Listed below are 6 sheets that contain nickel. Their band gap and net spin moment per atom were calculated in SIESTA 5.4.2 with LDA. Prior structure relaxation: rev-vdW-DF2.

```
crystal            form  band gap (eV)  net moment per atom (μB)
Fe2NiSe3   single layer            0.0                      0.01
FeNiCl4    single layer            0.0                      1.00
CdNi2Br6       2 layers            0.6                      0.44
NiPO3          2 layers            0.3                      0.40
MnNiI2Cl2      2 layers            0.0                      1.14
NiCl2          3 layers            0.6                      0.67
```

Between band gap and net spin moment per atom there is no clear trend in these data.